Crystals that contain selenium: volume per atom, minimum direct gap and effective hole mass

Calculations with PBEsol in Quantum ESPRESSO provide the volume per atom, minimum direct gap and effective hole mass of the 13 crystals that contain selenium shown in the table below.

<table>
<tr><th>crystal</th><th>structure</th><th>volume per atom (Å³)</th><th>minimum direct gap (eV)</th><th>hole mass (mₑ)</th></tr>
<tr><td>ZnCd3TeSe3</td><td>P3m1</td><td>28.164</td><td>0.5</td><td>0.17</td></tr>
<tr><td>HgGeSe2</td><td>Pmn2_1</td><td>23.462</td><td>0.5</td><td>0.31</td></tr>
<tr><td>Zn2Cd4Te5Se</td><td>Pmm2</td><td>31.084</td><td>0.6</td><td>0.14</td></tr>
<tr><td>MgPbTeSe</td><td>R3m</td><td>26.863</td><td>0.9</td><td>0.28</td></tr>
<tr><td>ZnIn2Se4</td><td>I-4</td><td>26.372</td><td>0.9</td><td>0.22</td></tr>
<tr><td>Zn5TeSe4</td><td>I-4m2</td><td>23.365</td><td>1.0</td><td>0.22</td></tr>
<tr><td>CdPbSe2</td><td>P-4m2</td><td>33.048</td><td>1.0</td><td>0.64</td></tr>
<tr><td>LaCuSeO</td><td>P4/nmm</td><td>17.399</td><td>1.4</td><td>0.53</td></tr>
<tr><td>MgSe2</td><td>Pa-3</td><td>22.079</td><td>1.8</td><td>0.71</td></tr>
<tr><td>SrMgTeSe</td><td>R3m</td><td>27.640</td><td>1.8</td><td>0.40</td></tr>
<tr><td>Cs2HgSe2</td><td>Pbam</td><td>39.585</td><td>1.9</td><td>2.77</td></tr>
<tr><td>SrMgSe2</td><td>R-3m</td><td>24.709</td><td>2.2</td><td>0.34</td></tr>
<tr><td>KLaSe2</td><td>R-3m</td><td>31.255</td><td>2.5</td><td>0.60</td></tr>
</table>

A larger effective hole mass is, for the most part, accompanied by a larger minimum direct gap. CdPbSe2 departs from this tendency. Its effective hole mass is larger than that of SrMgSe2 (0.64 mₑ against 0.34 mₑ), yet its minimum direct gap is smaller (1.0 eV against 2.2 eV).